Calculated values: maximum zone-centre phonon frequency without LO shift and elastic constant C13 of crystals of space group P4/mmm that contain molybdenum

The table lists the maximum zone-centre phonon frequency without LO shift and elastic constant C13 of 15 crystals of space group P4/mmm that contain molybdenum, calculated with PET-OMat-S in UPET.

\begin{tabular}{lrr}
\hline
crystal & max. phonon at Γ, no LO shift (cm⁻¹) & C13 (GPa) \\
\hline
K2ZrMoO6 & 727.38 & 56 \\
K2HfMoO6 & 729.13 & 57 \\
Ti2TaAl12Mo & 359.76 & 57 \\
K2TiMoO6 & 714.23 & 70 \\
TiAl4Ag2Mo & 297.59 & 97 \\
Ti3Ni2Mo & 287.35 & 99 \\
Ti3Cu2Mo & 270.54 & 107 \\
NbAl3Mo4 & 352.63 & 112 \\
NbMo3 & 263.12 & 146 \\
TiNb2Mo3 & 259.65 & 146 \\
Ti3NbMo4 & 263.43 & 150 \\
NbCo6Mo & 245.69 & 162 \\
NbMoN2 & 421.27 & 167 \\
Ti2TaRu4Mo & 264.82 & 205 \\
NbRu6Mo & 195.22 & 217 \\
\hline
\end{tabular}

As the maximum zone-centre phonon frequency without LO shift increases, the elastic constant C13 tends to decrease. NbMoN2 has a higher maximum zone-centre phonon frequency without LO shift than Ti3Cu2Mo (421.27 cm⁻¹ against 270.54 cm⁻¹), yet its elastic constant C13 is higher, at 167 GPa against 107 GPa. K2HfMoO6 shows the highest maximum zone-centre phonon frequency without LO shift in the table (729.13 cm⁻¹), while NbRu6Mo shows the lowest maximum zone-centre phonon frequency without LO shift (195.22 cm⁻¹).

The results say nothing about whether all of these crystals can be produced, and some are purely hypothetical.